What follows is a table of minimum direct gaps for 12 crystals of space group Imm2, computed with LAK in VASP 6.6.1. Structures came from an earlier relaxation with PBE. Mean atomic mass in the table comes from the formula, not from the calculations.

| crystal | mean atomic mass (u) | minimum direct gap (eV) |
|---|---|---|
| YNbO4 | 41 | 4.519 |
| HfAl2PbO6 | 54 | 4.112 |
| YScAlN3 | 34 | 1.822 |
| Cs2SnI4Br2 | 117 | 0.916 |
| Pb3TeSeS | 143 | 0.907 |
| YAlInN3 | 45 | 1.966 |
| AlB2N3 | 15 | 4.280 |
| Ge3SnSe2S2 | 70 | 0.731 |
| Al6GaSbAs6 | 57 | 1.675 |
| Al2GaAs2P | 51 | 2.487 |
| Cd3TeSeS | 96 | 1.103 |
| Al6GaAs6P | 51 | 2.107 |

Crystals with a larger minimum direct gap mostly have a lower mean atomic mass, though not in every case. HfAl2PbO6 goes against this: its minimum direct gap is larger than that of YScAlN3 (4.112 eV against 1.822 eV), yet its mean atomic mass is higher, 54 u against 34 u.